### Band gap and effective electron mass of crystals that contain oxygen from calculation

The table below gives the band gap and effective electron mass for 9 crystals that contain oxygen. All values were obtained from revPBE calculations carried out in FLEUR. The geometries underlying these results were relaxed with PBEsol in a preceding step.

\begin{tabular}{lrrr}
\hline
crystal & structure & band gap (eV) & electron mass (mₑ) \\
\hline
HfO2 & P2\_1/c & 4.1 & 1.27 \\
ZrO2 & P2\_1/c & 3.7 & 1.44 \\
BaSrHfTiO6 & F-43m & 2.6 & 0.65 \\
Sc2TaNbO8 & Immm & 2.4 & 0.93 \\
KTaO3 & cubic perovskite & 2.3 & 0.41 \\
TiO2 & I4\_1/amd & 2.2 & 0.59 \\
LiInO2 & P6\_3/mmc & 2.1 & 0.33 \\
BaSrZnTeO6 & F-43m & 1.3 & 0.23 \\
Mg3Sn2O5 & I4/mmm & 1.2 & 0.29 \\
\hline
\end{tabular}

The band gap ranges from 1.2 eV for Mg3Sn2O5 to 4.1 eV for HfO2. The band gap and the effective electron mass are positively correlated: where the band gap is larger, the effective electron mass is usually larger too. For HfO2 and ZrO2 the trend is reversed: HfO2 has the larger band gap of the two (4.1 eV against 3.7 eV), while its effective electron mass is smaller (1.27 mₑ against 1.44 mₑ). Calculations of this kind do not show whether all of these crystals can be made, and some of them exist only on paper.